**Calculated electron affinity, minimum direct gap and ionisation energy for films with (100) faces**

For 14 films with (100) faces, the electron affinity, minimum direct gap and ionisation energy given below were obtained from HSE06@PBE calculations performed in GPAW 26.7.0. Before these calculations, all structures were relaxed with PBEsol.

| crystal | crystal structure | film | electron affinity (eV) | minimum direct gap (eV) | ionisation energy (eV) |
|---|---|---|---|---|---|
| Ba2CaB2O6(100) | C2/m | 4.2 Å | 1.2 | 3.73 | 4.917 |
| ZrHfO4(100) | Pmmn | 3.6 Å | 1.8 | 5.56 | 7.267 |
| LaTaO4(100) | I-4m2 | 4.0 Å | 2.0 | 6.11 | 7.753 |
| PbClF(100) | P4/nmm | 10.2 Å | 2.6 | 4.63 | 7.121 |
| ZrSe2(100) | Pca2_1 | 6.7 Å | 2.9 | 1.73 | 4.498 |
| NaLaCd4P4(100) | P2/m | 7.0 Å | 2.9 | 1.69 | 4.598 |
| SiGe(100) | Imm2 | 5.9 Å, H-capped | 2.9 | 2.19 | 5.108 |
| GaAlN2(100) | Pmn2_1 | 6.3 Å | 3.2 | 3.60 | 6.767 |
| AlIn2SbP2(100) | Imm2 | 4.2 Å | 3.4 | 2.05 | 5.471 |
| AlIn2Sb3(100) | I-4m2 | 9.1 Å | 3.7 | 1.37 | 4.896 |
| AlGaAg2As2I2(100) | C2 | 15.3 Å | 4.1 | 1.50 | 5.227 |
| MgGeO3(100) | Pnma | 7.7 Å | 4.2 | 3.68 | 7.862 |
| SiGeO4(100) | Cmmm | 9.1 Å | 4.7 | 4.52 | 9.191 |
| ZrGeO4(100) | Cmmm | 13.1 Å | 6.2 | 2.86 | 9.049 |

The minimum direct gap of LaTaO4(100), 6.11 eV, is the largest minimum direct gap in the set. At the other end lies AlIn2Sb3(100), with 1.37 eV. For the majority of entries, a larger minimum direct gap is accompanied by a higher ionisation energy.

The tendency does not hold for PbClF(100) relative to ZrGeO4(100): with 4.63 eV against 2.86 eV, PbClF(100) has the larger minimum direct gap, but its ionisation energy of 7.121 eV is lower than that of ZrGeO4(100), 9.049 eV. With almost equal minimum direct gap, 3.73 eV for Ba2CaB2O6(100) and 3.68 eV for MgGeO3(100), the two crystals still differ markedly in ionisation energy, at 4.917 eV and 7.862 eV. Separating the 6 crystals that contain oxygen from the others gives mean minimum direct gap values of 4.41 eV and 2.34 eV, respectively.